Listed here are the substitution energy and change in volume per atom of 11 hafnium-doped crystals. Each value was computed with PBE in VASP.

```
crystal    crystal structure                      defect  substitution energy (eV)  change in volume (%)
ScN                rock salt  Hf-doped, cell of 32 atoms                     -0.67                -0.046
Zr2HCl                 P-4m2  Hf-doped, cell of 32 atoms                      0.31                -0.171
YCu4Au                 F-43m  Hf-doped, cell of 24 atoms                      0.49                -1.893
Zr4H7O                 P-43m  Hf-doped, cell of 24 atoms                      0.23                -0.613
Sc2Si2O7                C2/m  Hf-doped, cell of 33 atoms                      1.95                 1.196
TaNbAsP                   Pc  Hf-doped, cell of 32 atoms                     -0.25                 0.746
Ti8C5                   R-3m  Hf-doped, cell of 26 atoms                      0.12                 1.273
Ba2ZrTiO6               P4mm  Hf-doped, cell of 40 atoms                     -0.40                -0.353
TaN                  WC type  Hf-doped, cell of 36 atoms                     -0.34                 0.515
TaNbRu2               P4/mmm  Hf-doped, cell of 32 atoms                     -0.62                 0.234
TaNbN2                 P-6m2  Hf-doped, cell of 36 atoms                     -0.36                 0.469
```

The substitution energy and the change in volume per atom show no clear relation here. Hf-doped Sc2Si2O7 has the highest substitution energy in the table, 1.95 eV. Hf-doped ScN has the lowest substitution energy, -0.67 eV. The table can be split by whether the crystals contain oxygen. The 3 that do have a mean substitution energy of 0.59 eV. The others have a mean of -0.17 eV.